## Fermi velocity, bulk modulus and density in elemental crystals

Calculations with r2SCAN in the unnamed code provide the Fermi velocity, bulk modulus and density of the 12 elemental crystals compiled below.

<table>
<tr><th>crystal</th><th>structure</th><th>mean Fermi velocity (×10⁵ m/s)</th><th>bulk modulus (GPa)</th><th>density (g/cm³)</th></tr>
<tr><td>Se</td><td>Pm-3m</td><td>16.4</td><td>76</td><td>5.87</td></tr>
<tr><td>Au</td><td>bcc</td><td>14.7</td><td>153</td><td>18.62</td></tr>
<tr><td>Ag</td><td>fcc</td><td>14.7</td><td>103</td><td>10.36</td></tr>
<tr><td>Li</td><td>bcc</td><td>9.3</td><td>13</td><td>0.55</td></tr>
<tr><td>W</td><td>bcc</td><td>8.6</td><td>320</td><td>19.19</td></tr>
<tr><td>Os</td><td>hcp</td><td>8.2</td><td>430</td><td>22.54</td></tr>
<tr><td>Tc</td><td>fcc</td><td>7.1</td><td>318</td><td>11.38</td></tr>
<tr><td>Nb</td><td>bcc</td><td>5.9</td><td>175</td><td>8.57</td></tr>
<tr><td>Ti</td><td>fcc</td><td>3.5</td><td>112</td><td>4.58</td></tr>
<tr><td>Hf</td><td>P6/mmm</td><td>3.4</td><td>112</td><td>13.44</td></tr>
<tr><td>Y</td><td>fcc</td><td>3.4</td><td>38</td><td>4.46</td></tr>
<tr><td>Sc</td><td>hcp</td><td>2.4</td><td>55</td><td>3.00</td></tr>
</table>

For the majority of entries, a higher density is accompanied by a higher bulk modulus. Comparing Hf with Nb gives a counterexample. The density of Hf (13.44 g/cm³) exceeds that of Nb (8.57 g/cm³), while the bulk modulus of Hf (112 GPa) is lower than that of Nb (175 GPa). The density of Os, 22.54 g/cm³, is the highest density in the set. At the other end lies Li, with 0.55 g/cm³.